Crystals that contain iodine: maximum zone-centre phonon frequency without LO shift and minimum direct gap

The table lists the maximum zone-centre phonon frequency without LO shift and minimum direct gap of 8 crystals that contain iodine. The values were calculated with PBE+D3(BJ) in VASP.

```
crystal            max. phonon at Γ, no LO shift (cm⁻¹)  minimum direct gap (eV)
ZnHgI4 (P-4m2)                                   194.65                    1.542
Zn2PI (R3m)                                      351.30                    0.861
Pb2I3Br (P3m1)                                   129.52                    2.212
AgI (zinc blende)                                105.27                    1.342
SbI3Cl8 (P-1)                                    345.53                    0.979
LiAsI4 (C2/m)                                    257.91                    1.481
CaMg2I6 (C2/m)                                   246.57                    3.460
NbI2O (C2)                                       403.79                    0.747
```

The table shows a tendency. The larger the minimum direct gap, the lower the maximum zone-centre phonon frequency without LO shift, in most cases. CaMg2I6 and AgI are an exception. CaMg2I6 has the larger minimum direct gap (3.460 eV against 1.342 eV). Yet its maximum zone-centre phonon frequency without LO shift is higher, at 246.57 cm⁻¹ against 105.27 cm⁻¹. The lowest maximum zone-centre phonon frequency without LO shift is found for AgI, with 105.27 cm⁻¹. The highest is found for NbI2O, with 403.79 cm⁻¹.